Calculations with PET-OMat-S in UPET 0.3.1 supply the volumes per atom of 16 crystals of space group Cm, which the following table sets side by side. The mean atomic mass does not come from the calculations. It follows directly from the chemical formula.

```
crystal       volume per atom (Å³)  mean atomic mass (u)
ScGe2SbTe5                  31.328                   106
In6Sb5As                    35.348                   114
B4SbN3                      11.089                    26
Si11C                       18.433                    27
WMoSi3Ge                    14.044                    73
Zn2TeSe                     26.559                    84
Ge5Sn3                      28.712                    90
YScAl8In2N12                12.172                    31
AgSnSb3                     25.763                   118
MgIn2As                     25.404                    82
YAl4GaN6                    11.950                    29
BaNi2GeAs                   20.580                    80
NaLiGe4N6                   12.036                    34
Al5InAs2P4                  22.564                    44
CrNi10W                     11.240                    69
AlWN2                        9.671                    60
```

Where the volume per atom is larger, the mean atomic mass tends to be higher too. With a volume per atom of 18.433 Å³, Si11C outranks CrNi10W at 11.240 Å³. Its mean atomic mass, however, comes out lower: 27 u for Si11C against 69 u for CrNi10W. Another exception involves YScAl8In2N12 and AlWN2. The volume per atom of YScAl8In2N12 is larger, at 12.172 Å³ compared with 9.671 Å³, but its mean atomic mass is lower: 31 u versus 60 u. No crystal here has a volume per atom above that of In6Sb5As, 35.348 Å³, and none falls below that of AlWN2, 9.671 Å³. The mean volume per atom reaches 11.384 Å³ in the 5 crystals that contain nitrogen and 23.634 Å³ in the remaining crystals. Some of these crystals exist only on paper, and calculations of this kind do not reveal which of them can be made.